### On the minimum direct gap, ionisation energy and electron affinity of films that contain oxygen

We calculated the minimum direct gap, ionisation energy and electron affinity of 13 films that contain oxygen with WC, using Quantum ESPRESSO 7.5, and the results are given below. The structures had been relaxed beforehand with PBEsol.

| crystal | crystal structure | film | minimum direct gap (eV) | ionisation energy (eV) | electron affinity (eV) |
|---|---|---|---|---|---|
| ZrTiO4(100) | C2/m | 12.1 Å | 3.16 | 7.362 | 4.267 |
| YNbO4(001) | P2/c | 10.5 Å | 3.59 | 7.197 | 3.690 |
| GeO2(001) | – | 7 Å, Ge at the surface | 0.60 | 7.025 | 6.436 |
| PbCO3(010) | – | 8 Å, O at the surface | 3.56 | 6.818 | 3.257 |
| In2O3(0001) | R-3c | 9.7 Å | 1.45 | 6.577 | 5.130 |
| Sc2TiSiO7(010) | Cm | 8.7 Å | 3.91 | 6.377 | 2.480 |
| KIO3(100) | P2_1/m | 8.3 Å | 3.63 | 6.286 | 2.761 |
| TiO2(001) | I4_1/amd | 12.0 Å | 1.82 | 6.173 | 4.764 |
| MgZnO2(11-20) | P3m1 | 9.8 Å | 2.07 | 5.755 | 3.686 |
| HfO2(001) | rutile | 8.0 Å | 3.27 | 5.191 | 1.955 |
| YCuSO(11-20) | R3m | 5.7 Å | 1.64 | 3.857 | 2.392 |
| La2Zn2SbAsO2(100) | – | 8 Å, As at the surface | 0.73 | 2.891 | 2.157 |
| La2Zn2BiSbO2(100) | – | 8 Å, Bi at the surface | 0.24 | 2.813 | 2.577 |

The lowest ionisation energy in the table belonged to La2Zn2BiSbO2(100) (2.813 eV), the highest to ZrTiO4(100) (7.362 eV). A larger electron affinity tended to go with a higher ionisation energy.

TiO2(001) and PbCO3(010) went against this. TiO2(001) had the larger electron affinity, 4.764 eV against 3.257 eV, but its ionisation energy, 6.173 eV, was lower than the 6.818 eV of PbCO3(010). A further exception appeared when In2O3(0001) was compared with YNbO4(001). Despite the larger electron affinity of In2O3(0001) (5.130 eV, against 3.690 eV for YNbO4(001)), the ionisation energy of In2O3(0001) came out lower: 6.577 eV for In2O3(0001) and 7.197 eV for YNbO4(001). For the crystals that contain zinc, 3 in all, the mean ionisation energy came to 3.820 eV. The others averaged 6.286 eV.